Survey of effective hole mass, minimum direct gap and effective electron mass across crystals of three elements

This section reports calculated effective hole mass, minimum direct gap and effective electron mass for 14 crystals of three elements. All values come from PBE calculations carried out in CP2K 2026.2. The crystal structures were relaxed beforehand with PBEsol, a different method from the one used for the values here.

```
crystal  structure  hole mass (mₑ)  minimum direct gap (eV)  electron mass (mₑ)
ZrSi2O6         C2           3.976                    5.564                0.66
SnSiO4      C222_1           3.349                    3.084                0.55
Sc3InO6         Cm           3.196                    3.728                0.70
Hf3SiO8      I-42m           2.039                    4.938                1.34
Hf3SnO8       Amm2           1.486                    3.121                0.54
TiSiO4       P-3m1           1.138                    3.299                1.22
YSc3O6          R3           1.118                    4.373                1.66
MgSc2O4     I4/mmm           1.062                    3.215                0.83
PbPN3         Amm2           0.843                    0.495                0.27
Li3IBr2     I4/mmm           0.723                    4.607                0.35
Mg5SeS4        R3m           0.674                    2.611                0.24
ScBi3O6       P3m1           0.622                    1.646                0.72
Zr2SiN4       Imma           0.579                    1.000                0.36
ZrHf3S8       Pmm2           0.369                    0.814                0.48
```

The minimum direct gap ranges from 0.495 eV for PbPN3 up to 5.564 eV for ZrSi2O6. As a rule, though not without exceptions, the crystals with a larger effective hole mass are also those with a larger minimum direct gap.

An exception is SnSiO4 compared with Li3IBr2: although the effective hole mass of SnSiO4 is larger (3.349 mₑ against 0.723 mₑ), its minimum direct gap is smaller (3.084 eV against 4.607 eV). In the same way, although the effective hole mass of PbPN3 (0.843 mₑ) is larger than that of ScBi3O6 (0.622 mₑ), the minimum direct gap of PbPN3 (0.495 eV) is smaller than that of ScBi3O6 (1.646 eV). Splitting the table, the 9 entries that contain oxygen average 3.663 eV in minimum direct gap, compared with 1.905 eV for the others.